### Overview of mean nearest-neighbour distance and minimum direct gap for crystals that contain hafnium

This page gives calculated mean nearest-neighbour distance and minimum direct gap for 12 crystals that contain hafnium. The calculations were done in SIESTA at the LDA level. The mean atomic mass is simply derived from the formula, so it does not depend on the calculations.

| crystal | mean nearest-neighbour distance (Å) | mean atomic mass (u) | minimum direct gap (eV) |
|---|---|---|---|
| HfSiO4 (Cmmm) | 1.835 | 45.10 | 1.67 |
| HfSiGe2O8 (Pmmm) | 1.863 | 39.99 | 1.53 |
| HfTiO4 (P2_12_12) | 1.934 | 48.39 | 2.79 |
| HfTiO4 (I-4m2) | 1.963 | 48.39 | 2.54 |
| HfAl2PbO6 (P4/mmm) | 1.963 | 53.56 | 3.03 |
| HfCdO3 (C2/m) | 2.037 | 67.78 | 2.62 |
| ZrHf3O8 (P-42m) | 2.052 | 62.89 | 4.33 |
| BaHfN2 (R3m) | 2.114 | 85.96 | 2.26 |
| HfPbO3 (P4mm) | 2.131 | 86.74 | 2.52 |
| HfBrN (R-3m) | 2.342 | 90.80 | 2.31 |
| ZrHfS4 (P2_1/m) | 2.526 | 66.33 | 0.64 |
| HfSeS (P6_3mc) | 2.554 | 96.51 | 1.37 |

There is a rough trend that the mean nearest-neighbour distance is larger where the mean atomic mass is higher. BaHfN2 and ZrHfS4 go the other way. Although the mean atomic mass of BaHfN2 (85.96 u) is higher than that of ZrHfS4 (66.33 u), the mean nearest-neighbour distance of BaHfN2 (2.114 Å) is smaller than that of ZrHfS4 (2.526 Å). HfSeS comes out with the largest mean nearest-neighbour distance, at 2.554 Å, while HfSiO4 has the smallest mean nearest-neighbour distance, at 1.835 Å.